**Crystals of space group R-3m: calculated minimum optical phonon frequency, c-axis lattice thermal conductivity at 300 K and formation energy**

For 6 crystals of space group R-3m, the minimum optical phonon frequency, c-axis lattice thermal conductivity at 300 K and formation energy were calculated with PBEsol using VASP, and the results are collected in the following table.

\begin{tabular}{lrrr}
\hline
crystal & min. optical phonon at Γ (cm⁻¹) & c-axis lattice thermal conductivity at 300 K (W/(m K)) & formation energy (eV/atom) \\
\hline
Sc3GaN4 & 106 & 5.50 & -1.60 \\
ScGa2InN4 & 100 & 4.51 & -0.55 \\
Ba2PCl & 75 & 0.98 & -1.71 \\
RbLuS2 & 72 & 2.86 & -1.85 \\
MgCdSe2 & 69 & 1.61 & -0.85 \\
K4ZnAs2 & 37 & 0.88 & -0.42 \\
\hline
\end{tabular}

Of the crystals listed, Sc3GaN4 has the highest minimum optical phonon frequency (106 cm⁻¹), while the lowest minimum optical phonon frequency belongs to K4ZnAs2 (37 cm⁻¹). The minimum optical phonon frequency and the c-axis lattice thermal conductivity at 300 K broadly rise together. Where the minimum optical phonon frequency is higher, the c-axis lattice thermal conductivity at 300 K is usually higher too. The trend does not hold for every pair. For Ba2PCl the minimum optical phonon frequency is 75 cm⁻¹, higher than the 72 cm⁻¹ of RbLuS2, but the c-axis lattice thermal conductivity at 300 K of Ba2PCl is 0.98 W/(m K), which is lower than the 2.86 W/(m K) found for RbLuS2.